Using RPBE in SIESTA 5.4.2, we computed the maximum gap near the Fermi level and maximum atomic spin moment of 10 point defects in crystals that contain nitrogen. The table summarizes what came out. The structures used here were first relaxed with PBEsol. The tabulated values were then calculated on those fixed structures.

| crystal | crystal structure | defect | max. gap near the Fermi level (eV) | max. spin moment of an atom (μB) |
|---|---|---|---|---|
| GaAlN2 | P3m1 | Al vacancy (site 2 of 2), cell of 31 atoms | 1.52 | 0.700 |
| Si3Ge3N8 | C2 | Sb-doped, cell of 28 atoms | 1.34 | 0.220 |
| Si2GeN4 | P2_1/m | C-doped, cell of 28 atoms | 2.56 | 0.725 |
| ZnN2O6 | Pa-3 | Au-doped, cell of 36 atoms | 1.55 | 0.497 |
| Al5GaN6 | P31m | 6.67% Cd | 3.18 | 0.199 |
| Si3N4 | P6_3/m | Si vacancy, cell of 27 atoms | 3.39 | 0.918 |
| Na2LiN3O6 | Imm2 | Na vacancy, cell of 23 atoms | 1.49 | 0.302 |
| ScAl3Ga2N6 | Cm | N vacancy (site 3 of 6), cell of 35 atoms | 1.56 | 0.310 |
| GaInN2 | Pmc2_1 | Ga vacancy, cell of 31 atoms | 0.43 | 0.587 |
| Si4GeSnN8 | P1 | Al-doped, cell of 28 atoms | 2.73 | 0.148 |

The maximum gap near the Fermi level spans a range from 0.43 eV for the Ga vacancy in GaInN2 up to 3.39 eV for the Si vacancy in Si3N4. In this table, maximum gap near the Fermi level and maximum atomic spin moment show no clear relation to each other.